Here you find 8 crystals that contain tin. For each of them, the mean nearest-neighbour distance, longitudinal speed of sound, shear modulus and bulk modulus were calculated with rigid-ion Morse in LAMMPS, and the table shows the results.

| crystal | structure | mean nearest-neighbour distance (Å) | longitudinal speed of sound (km/s) | shear modulus (GPa) | bulk modulus (GPa) |
|---|---|---|---|---|---|
| Ti2GeSnO8 | Immm | 1.9393 | 8.655 | 131 | 232.4 |
| SnSiO4 | Cmmm | 1.8422 | 8.489 | 118 | 259.3 |
| GeSnO4 | Cmmm | 1.9142 | 8.040 | 137 | 247.3 |
| CaSnO3 | cubic perovskite | 2.1735 | 7.323 | 94 | 159.3 |
| Ba3Zr2SnO9 | P4/mmm | 2.2506 | 6.851 | 101 | 171.6 |
| ZnSnO3 | R32 | 2.0206 | 6.139 | 76 | 159.9 |
| Ba4TiSnO8 | C2/m | 2.2073 | 5.091 | 47 | 101.3 |
| Si3SnO8 | C2 | 1.6211 | 3.541 | 22 | 10.0 |

The highest bulk modulus in the table belongs to SnSiO4 and the lowest bulk modulus to Si3SnO8. If you compare the bulk modulus and the shear modulus column, you will see that a higher bulk modulus mostly goes with a higher shear modulus. One exception is SnSiO4, whose bulk modulus of 259.3 GPa is higher than the 232.4 GPa of Ti2GeSnO8, whilst its shear modulus, 118 GPa, is lower than 131 GPa. The calculations say nothing about whether each of these crystals can be made. Some of them have so far existed only on paper.